# Table of effective electron mass and minimum direct gap: crystals of four elements

We calculated effective electron mass and minimum direct gap for 11 crystals of four elements with PBE+D3, running CP2K 2026.2. The values follow. Structures come from an earlier relaxation with PBE. Mean atomic mass needs no calculation and is derived from the formula.

```json
[
  {"crystal": "MgZnHgTe3 (P3m1)", "electron mass (mₑ)": 0.04, "minimum direct gap (eV)": 0.3, "mean atomic mass (u)": 112},
  {"crystal": "Cs6ZnCdBr10 (I-42m)", "electron mass (mₑ)": 0.46, "minimum direct gap (eV)": 3.3, "mean atomic mass (u)": 99},
  {"crystal": "Cs2SrZnBr6 (I4/m)", "electron mass (mₑ)": 0.33, "minimum direct gap (eV)": 2.7, "mean atomic mass (u)": 90},
  {"crystal": "Cs2CaZnBr6 (Fm-3m)", "electron mass (mₑ)": 0.31, "minimum direct gap (eV)": 2.4, "mean atomic mass (u)": 85},
  {"crystal": "Al3GaIn2As6 (Cm)", "electron mass (mₑ)": 0.04, "minimum direct gap (eV)": 0.5, "mean atomic mass (u)": 69},
  {"crystal": "BaZnPF (P4/nmm)", "electron mass (mₑ)": 0.24, "minimum direct gap (eV)": 0.4, "mean atomic mass (u)": 63},
  {"crystal": "AlGaInN3 (P3m1)", "electron mass (mₑ)": 0.13, "minimum direct gap (eV)": 0.8, "mean atomic mass (u)": 42},
  {"crystal": "Al2Ga3InN6 (Cm)", "electron mass (mₑ)": 0.18, "minimum direct gap (eV)": 1.6, "mean atomic mass (u)": 38},
  {"crystal": "Al2GaInO6 (Cm)", "electron mass (mₑ)": 0.28, "minimum direct gap (eV)": 2.2, "mean atomic mass (u)": 33},
  {"crystal": "SiGeN2O (Cm)", "electron mass (mₑ)": 0.46, "minimum direct gap (eV)": 3.4, "mean atomic mass (u)": 29},
  {"crystal": "Li4SiGeS6 (Cm)", "electron mass (mₑ)": 0.90, "minimum direct gap (eV)": 2.4, "mean atomic mass (u)": 27}
]
```

Broadly, minimum direct gap rises with effective electron mass. BaZnPF and AlGaInN3 go against this tendency. The effective electron mass of BaZnPF is 0.24 mₑ and that of AlGaInN3 is 0.13 mₑ, but the minimum direct gap of BaZnPF, 0.4 eV, is smaller than that of AlGaInN3, 0.8 eV. The minimum direct gap is largest for SiGeN2O and smallest for MgZnHgTe3. The minimum direct gap averages 2.8 eV among the 3 crystals that contain bromine and 1.4 eV among the rest.